### Table of substitution energy and density of states near the Fermi level for a set of point defects in crystals that contain selenium

This table brings together the substitution energy and density of states near the Fermi level of 6 point defects in crystals that contain selenium. The numbers come from calculations with r2SCAN+D3(BJ) in VASP.

| crystal | crystal structure | defect | substitution energy (eV) | DOS within 0.4 eV of the Fermi level (states/eV per atom) |
|---|---|---|---|---|
| Hf2TeSeS2 | P3m1 | Cl-doped, cell of 24 atoms | -1.3 | 0.276 |
| TaSe2 | R3m | S-doped, cell of 24 atoms | -0.6 | 0.489 |
| TiMoSe2S2 | P3m1 | Br-doped, cell of 24 atoms | -0.1 | 0.314 |
| Ta2Sn3Se10 | C2/m | In-doped, cell of 30 atoms | -0.1 | 0.257 |
| PtSe2 | CdI2 type | Pb-doped, cell of 27 atoms | 1.1 | 0.124 |
| TiSnSe4 | P2/m | As-doped, cell of 24 atoms | 1.1 | 0.224 |

The density of states near the Fermi level spans from 0.124 states/eV per atom for Pb-doped PtSe2 up to 0.489 states/eV per atom for S-doped TaSe2. As a rule, though not without exceptions, a crystal with a higher density of states near the Fermi level in this table has a lower substitution energy. An exception to this trend shows up with S-doped TaSe2 and Cl-doped Hf2TeSeS2. Although S-doped TaSe2 has the higher density of states near the Fermi level of the two (0.489 states/eV per atom against 0.276 states/eV per atom), its substitution energy is higher, at -0.6 eV against -1.3 eV. We consider neutral defects only, with energies given for atoms exchanged with the pure elements.